# Table of calculated band gaps: crystals of two elements

The table collects the calculated band gaps of 10 crystals of two elements, obtained with LDA+SOC as implemented in GPAW. The calculations were carried out on structures that had already been relaxed with rev-vdW-DF2. The mean atomic mass is not a result of the calculations but follows directly from the chemical formula.

```
crystal    structure  band gap (eV)  mean atomic mass (u)
GeTe            Pnma           0.35                 100.1
GeTe            Cmcm           0.18                 100.1
MoSe2       P6_3/mmc           0.77                  84.6
GeSe       NiAs type           0.00                  75.8
GeSe            Pnma           0.54                  75.8
GeSe        wurtzite           0.72                  75.8
GeSe            Cmcm           0.29                  75.8
GeSe     zinc blende           0.00                  75.8
GeS             Cmcm           0.35                  52.3
GeC         P6_3/mmc           0.37                  42.3
```

A clear correlation between mean atomic mass and band gap is not found in the present data. A steady decline in the band gap is observed when a single element is replaced by its heavier group homologues (GeS 0.35 eV, GeSe (Cmcm) 0.29 eV, GeTe (Cmcm) 0.18 eV).